Crystals that contain oxygen: calculated band gap and mean nearest-neighbour distance

We calculated the band gap and mean nearest-neighbour distance of 7 crystals that contain oxygen with LDA, using GPAW, and the results are collected in the table.

```
crystal           structure  band gap (eV)  mean nearest-neighbour distance (Å)
TiNbO4              P-42_1m          0.000                                 1.97
SiO2                 P6_222          5.476                                 1.61
BeMoO4                F-43m          4.204                                 1.63
LiNbO3     cubic perovskite          1.705                                 2.10
CuScO2             P6_3/mmc          2.354                                 1.87
Ca2TaAlO6            P4/mmm          1.681                                 2.01
Lu4O                  Pm-3m          0.000                                 2.52
```

As a rule, though not a strict one, the crystals with a larger mean nearest-neighbour distance are those with a smaller band gap. The tendency does not always hold. For LiNbO3 the mean nearest-neighbour distance is 2.10 Å, for TiNbO4 it is 1.97 Å. The band gap of LiNbO3 is 1.705 eV, which is larger than the 0.000 eV of TiNbO4. Band gaps calculated with LDA are usually smaller than measured ones.